## Electron affinity, mean nearest-neighbour distance and ionisation energy of sheets that contain hafnium

We calculate the electron affinity, mean nearest-neighbour distance and ionisation energy of 15 sheets that contain hafnium with PBE, running GPAW, and collect the results in this table.

```
crystal        electron affinity (eV)  mean nearest-neighbour distance (Å)  ionisation energy (eV)
Hf3TeSe2S3                       4.85                                2.622                   5.411
Hf3SeS5                          5.06                                2.566                   6.139
ZrHf3S8                          5.19                                2.557                   6.430
Hf4Se5S3                         5.01                                2.607                   5.720
ZrHf3Se8                         5.02                                2.688                   5.583
HfSe2                            4.94                                2.689                   5.577
Hf6TeSe10S                       4.97                                2.665                   5.468
Zr2Hf2TeSe3S4                    5.08                                2.615                   5.464
Hf2TiSeS5                        5.51                                2.504                   5.962
HfSnS4                           6.25                                2.565                   6.610
Hf2SeS3                          5.10                                2.575                   6.051
HfS3                             4.82                                2.348                   5.992
ZrHf2TeSe5                       4.96                                2.704                   5.119
HfPtS4                           5.23                                2.455                   6.137
Hf2TeSe3                         4.91                                2.717                   4.971
```

As a rule, though not without exceptions, the ionisation energy is higher where the electron affinity is larger. Compare Zr2Hf2TeSe3S4 with HfS3: Zr2Hf2TeSe3S4 has a larger electron affinity (5.08 eV against 4.82 eV), and still its ionisation energy is lower (5.464 eV against 5.992 eV).